**Maximum shift of a host atom and outward shift of the neighbours for a set of point defects in crystals that contain scandium**

The table lists 8 point defects in crystals that contain scandium together with their maximum shift of a host atom and outward shift of the neighbours, calculated with r2SCAN in the unnamed plane-wave code.

| crystal | crystal structure | defect | max. shift of a host atom (Å) | mean outward shift of neighbours (Å) |
|---|---|---|---|---|
| ThSc3As4 | Pm-3m | As vacancy (next to 4 Sc and 2 Th), cell of 31 atoms | 0.13 | 0.05 |
| YSc2In2N5 | C2/m | In-on-Sc antisite, cell of 30 atoms | 0.07 | 0.05 |
| ScZn3GaO6 | R3m | Ga-on-Zn antisite (site 3 of 3), cell of 33 atoms | 0.11 | −0.10 |
| ScAlN2 | Cm | Sc vacancy (site 3 of 3), cell of 35 atoms | 0.14 | 0.11 |
| Sc8ZrN6 | R-3 | Zr-on-Sc antisite (3-fold site), cell of 30 atoms | 0.03 | 0.02 |
| YSc5In2N8 | R3m | In vacancy (site 2 of 2), cell of 47 atoms | 0.13 | 0.12 |
| Sc3GaN4 | P4/mmm | Ga-on-Sc antisite (site 2 of 2), cell of 32 atoms | 0.03 | −0.02 |
| YSc3AlN5 | Cm | Sc vacancy (site 3 of 3), cell of 49 atoms | 0.23 | 0.15 |

Crystals with a larger outward shift of the neighbours tend to have a larger maximum shift of a host atom as well. An exception is the Zr-on-Sc antisite in Sc8ZrN6 compared with the Ga-on-Zn antisite in ScZn3GaO6. Although the Zr-on-Sc antisite in Sc8ZrN6 has the larger outward shift of the neighbours, 0.02 Å against −0.10 Å, its maximum shift of a host atom of 0.03 Å is smaller than the 0.11 Å of the Ga-on-Zn antisite in ScZn3GaO6.